# Table of densities of states near the Fermi level for crystals that contain yttrium

We calculated the densities of states near the Fermi level of 6 crystals that contain yttrium with optB88-vdW in CP2K 2026.2. The table collects the results. The structures had been relaxed with PBEsol before these calculations. Unlike the other columns, the mean atomic mass follows directly from the formula.

```
crystal    structure  DOS within 0.2 eV of the Fermi level (states/eV per atom)  mean atomic mass (u)
Y2CuAuSb4      P-4m2                                                       0.30                   116
YSc3Sb4         R-3m                                                       0.16                    89
YSc3As4         R-3m                                                       0.13                    65
YZrHCl           R3m                                                       1.08                    54
YSc3P4          R-3m                                                       0.12                    43
YSc2N3         P-3m1                                                       0.02                    37
```

The density of states near the Fermi level ranges from 0.02 states/eV per atom for YSc2N3 to 1.08 states/eV per atom for YZrHCl. Where the mean atomic mass is higher, the density of states near the Fermi level is mostly higher as well.

Compared with YZrHCl, YSc3Sb4 has the higher mean atomic mass (89 u against 54 u), yet its density of states near the Fermi level is lower, at 0.16 states/eV per atom against 1.08 states/eV per atom. For YSc3P4 0.12 states/eV per atom, YSc3As4 0.13 states/eV per atom, YSc3Sb4 0.16 states/eV per atom, where only one element changes down a group, each step increases the density of states near the Fermi level.